# Calculated minimum optical phonon frequency, Debye temperature, bulk modulus and maximum zone-centre phonon frequency without LO shift of crystals that contain hafnium

This table contains minimum optical phonon frequency, Debye temperature, bulk modulus and maximum zone-centre phonon frequency without LO shift of 19 crystals that contain hafnium, computed at the SevenNet-l3i5 level with SevenNet 0.13.0.

| crystal | structure | min. optical phonon at Γ (cm⁻¹) | elastic Debye temperature (K) | bulk modulus (GPa) | max. phonon at Γ, no LO shift (cm⁻¹) |
|---|---|---|---|---|---|
| RbLaHf2S6 | P4/mmm | -86.8 | 295.47 | 79.5 | 445 |
| HfTiBr6 | Fm-3m | -28.8 | 207.68 | 35.6 | 213 |
| Zr2HfTiN2 | Pm | 35.8 | 274.77 | 175.4 | 489 |
| HfTi2Pb3O9 | Pmm2 | 39.3 | 257.74 | 65.3 | 704 |
| ZrHfSn2O8 | Pm | 67.0 | 374.16 | 128.8 | 657 |
| Hf4Cr2C3N3 | Pm | 74.6 | 383.55 | 202.2 | 714 |
| HfZn2GeO6 | R3 | 74.6 | 504.78 | 189.9 | 709 |
| Hf2GeN4 | P2_1/m | 75.2 | 311.32 | 124.8 | 788 |
| ZrHfTaN3 | P3m1 | 78.7 | 411.44 | 268.1 | 501 |
| HfSiGe2O8 | Pmmm | 83.1 | 646.90 | 221.4 | 881 |
| HfWN2 | P-6m2 | 93.4 | 399.10 | 373.9 | 535 |
| HfTa2Ge6 | C222 | 96.2 | 335.96 | 130.8 | 253 |
| ZrHf3O8 | P1 | 107.0 | 465.39 | 190.9 | 733 |
| ZrHfTiN3 | P3m1 | 109.8 | 554.47 | 255.4 | 551 |
| HfCrCN | R3m | 118.7 | 374.32 | 235.2 | 626 |
| HfTi3Si8 | C222 | 121.9 | 479.35 | 152.5 | 420 |
| HfTiMn2O6 | R3 | 129.9 | 426.94 | 151.4 | 640 |
| Zr2HfCN2 | I4/mmm | 133.6 | 562.06 | 249.7 | 577 |
| HfTiCO | R3m | 158.2 | 435.66 | 181.1 | 636 |

The highest bulk modulus in the table is found for HfWN2 (373.9 GPa), the lowest for HfTiBr6 (35.6 GPa). In general, the Debye temperature is higher where the bulk modulus is higher. An exception is seen for HfCrCN and HfTi3Si8: HfCrCN has the higher bulk modulus of the two (235.2 GPa against 152.5 GPa), yet its Debye temperature is lower (374.32 K against 479.35 K). The mean bulk modulus is 235.6 GPa for the 8 crystals that contain nitrogen and 138.8 GPa for all others. Imaginary phonon frequencies are listed as negative values in the table. Where such values occur, the structure is not stable in the given form.